# Calculated values: Debye temperature, linear thermal expansion coefficient at 300 K and density of states near the Fermi level of crystals that contain nickel

This table covers 13 crystals that contain nickel. For each it gives Debye temperature, linear thermal expansion coefficient at 300 K and density of states near the Fermi level, as calculated with PBEsol using VASP 6.6.1.

```
crystal	structure	elastic Debye temperature (K)	linear thermal expansion at 300 K (×10⁻⁶/K)	DOS within 0.2 eV of the Fermi level (states/eV per atom)
NiIr3	P-6m2	368.1	7.01	1.38
NiRu2Mo	P-6m2	461.1	8.24	1.31
TiGaNi2	Heusler	394.6	12.03	0.83
MgNi3B	Pm-3m	431.4	9.52	0.75
LuNi2Sn	Heusler	279.6	14.72	0.64
ScNi2Sn	Heusler	367.2	13.92	0.63
ScGaNi2	Heusler	386.1	14.04	0.60
LaNi2	cubic Laves	260.4	14.27	0.59
NiAs	NiAs type	360.3	12.12	0.56
CaNi2As2	I4/mmm	349.6	17.85	0.49
InNi	CsCl type	294.4	17.26	0.45
InNiSb	half-Heusler	263.0	14.48	0.37
LaNi2B2C	I4/mmm	469.6	7.60	0.37
```

In general, the larger the linear thermal expansion coefficient at 300 K, the lower the Debye temperature. Not every pair fits. For CaNi2As2 the linear thermal expansion coefficient at 300 K is 17.85 ×10⁻⁶/K, for LaNi2 it is 14.27 ×10⁻⁶/K, so CaNi2As2 has the larger linear thermal expansion coefficient at 300 K. Its Debye temperature, 349.6 K, is still higher than that of LaNi2, 260.4 K. CaNi2As2 has the largest linear thermal expansion coefficient at 300 K in the table, 17.85 ×10⁻⁶/K. NiIr3 has the smallest linear thermal expansion coefficient at 300 K, 7.01 ×10⁻⁶/K.